# Calculated mean nearest-neighbour distance, density of states near the Fermi level and formation energy for crystals that contain aluminium

Using VASP with r2SCAN, mean nearest-neighbour distance, density of states near the Fermi level and formation energy were calculated for 7 crystals that contain aluminium. The table gives the results. No calculation lies behind the mean atomic mass. It is fixed by the composition in the formula.

```
crystal            mean nearest-neighbour distance (Å)  DOS within 0.2 eV of the Fermi level (states/eV per atom)  mean atomic mass (u)  formation energy (eV/atom)
AlSbAsP (R3m)                                     2.50                                                       0.35                 63.66                       -0.13
Al3Pt (P6_3/mmc)                                  2.51                                                       0.40                 69.01                       -0.53
Al2Rh (P4/mmm)                                    2.54                                                       0.38                 52.29                       -0.76
AlPt2 (P6_3/mmc)                                  2.58                                                       0.30                139.05                       -0.85
Al2Ir (I4_1/amd)                                  2.58                                                       0.36                 82.06                       -0.63
AlIn2SbP2 (P-3m1)                                 2.72                                                       0.35                 73.39                       -0.12
AlIn2Bi3 (P3m1)                                   2.84                                                       0.04                147.26                       -0.04
```

Between AlIn2Bi3 (0.04 states/eV per atom) and Al3Pt (0.40 states/eV per atom) lies the whole spread of density of states near the Fermi level in this table. Broadly, where the mean atomic mass is higher, the density of states near the Fermi level is lower. Al2Ir and AlSbAsP go against this: Al2Ir has the higher mean atomic mass (82.06 u against 63.66 u), yet its density of states near the Fermi level is higher, 0.36 states/eV per atom against 0.35 states/eV per atom.